**Screening results: band gap and density for crystals that contain oxygen**

Using the unnamed code with r2SCAN, we computed the band gap and density for a set of 10 crystals that contain oxygen, listed in the table that follows. The mean atomic mass listed for each crystal is fixed by its formula and is not an outcome of the calculations.

```
crystal,structure,mean atomic mass (u),band gap (eV),density (g/cm³)
SiO2,P6_522,20,6.38,1.9
RbMgSbO3,Cm,47,3.59,3.5
CaO,P4mm,28,3.28,3.8
Ti2O,CdI2 type,37,0.00,5.1
Sr2CuO3,Immm,48,0.00,5.5
CeO2,fluorite,57,2.16,7.1
SnO2,Pa-3,50,1.59,7.5
SnO2,fluorite,50,0.84,7.7
HfO2,rutile,70,4.53,9.3
GdO,P4mm,87,0.00,10.7
```

Among these crystals, GdO has the highest density, at 10.7 g/cm³, while SiO2 has the lowest density, at 1.9 g/cm³. As a rule, though not without exceptions, a crystal with a higher mean atomic mass in this table also has a higher density.

Not every crystal fits, though. CeO2 has a mean atomic mass of 57 u against 50 u for SnO2 (fluorite), but its density, at 7.1 g/cm³, is lower than the 7.7 g/cm³ of SnO2 (fluorite). CeO2 falls behind SnO2 (fluorite) in density because its atoms take up more space, 13.40 Å³ per atom compared with 10.84 Å³. That more than makes up for their greater mass.